**Maximum atomic spin moment, change in volume per atom and density of states near the Fermi level computed for point defects in crystals that contain cobalt**

For 10 point defects in crystals that contain cobalt I have put together the maximum atomic spin moment, change in volume per atom and density of states near the Fermi level below. None of these numbers are measured. They come from r2SCAN calculations run in VASP.

```
crystal    crystal structure                                           defect  max. spin moment of an atom (μB)  change in volume (%)  DOS within 0.4 eV of the Fermi level (states/eV per atom)
MnCo               CsCl type                       Cu-doped, cell of 32 atoms                              3.23                   1.4                                                        0.7
FeCo2O4                 Imma                                           25% Mn                              4.38                   2.2                                                        0.2
AlFeCo2              Heusler                       Ir-doped, cell of 32 atoms                              2.94                   1.6                                                        0.3
FeCo               CsCl type                                         12.5% Sc                              2.89                   4.1                                                        0.4
Co                       fcc                                         6.25% Hf                              1.99                   5.2                                                        0.7
TiCo2Sn              Heusler                       Al-doped, cell of 32 atoms                              1.20                  -1.4                                                        0.3
Fe3CoNiPt               P4mm                                         16.7% Al                              3.21                   0.8                                                        0.6
CaCo2As2              I4/mmm                       Ni-doped, cell of 25 atoms                              1.01                   0.1                                                        0.5
Fe3Co2Ni              P4/mmm  16.7% Cu, −3% biaxial strain in the (001) plane                              3.02                  -1.4                                                        0.7
FeCo2Ge              Heusler                                           25% Ni                              3.08                  -0.7                                                        0.5
```

FeCo2O4 with 25% Mn has the largest maximum atomic spin moment in the table, at 4.38 μB. The smallest maximum atomic spin moment belongs to Ni-doped CaCo2As2, at 1.01 μB. Knowing the maximum atomic spin moment of a crystal here tells you little about its change in volume per atom. The 6 crystals that contain iron have a mean maximum atomic spin moment of 3.25 μB, the others one of 1.86 μB.